Here we have 9 crystals that contain lead. Their volume per atom and density were computed with PET-OMAD-S, using UPET 0.3.1. Unlike the other columns, the mean atomic mass needs no calculation, since the formula fixes it.

| crystal | structure | volume per atom (Å³) | density (g/cm³) | mean atomic mass (u) |
|---|---|---|---|---|
| CsPbI2Br | P4/mmm | 45.867 | 4.9 | 135 |
| KPbSb | P4/nmm | 38.326 | 5.3 | 123 |
| CdPbTe2 | P4/mmm | 30.319 | 7.9 | 144 |
| HgPb2TeS2 | P3m1 | 30.126 | 7.4 | 134 |
| Cd5PbSe6 | P3m1 | 29.660 | 5.8 | 104 |
| Pb4TeS3 | P1 | 27.545 | 7.9 | 132 |
| SnPbSe2 | P4/nmm | 27.409 | 7.3 | 121 |
| ScTaPb2S6 | C2/m | 22.156 | 6.2 | 83 |
| Si3Ge3PbC | P3m1 | 20.463 | 5.3 | 65 |

On the whole, the mean atomic mass follows the volume per atom: a crystal with a larger volume per atom usually has a higher mean atomic mass. The tendency does not hold for KPbSb compared with HgPb2TeS2. Although the volume per atom of KPbSb is larger, at 38.326 Å³ against 30.126 Å³, its mean atomic mass of 123 u is lower than the 134 u of HgPb2TeS2. For the volume per atom, the extremes are CsPbI2Br (45.867 Å³) and Si3Ge3PbC (20.463 Å³). Not every crystal in this list is known to be makeable, and some exist only on paper. Calculations of this kind cannot settle that.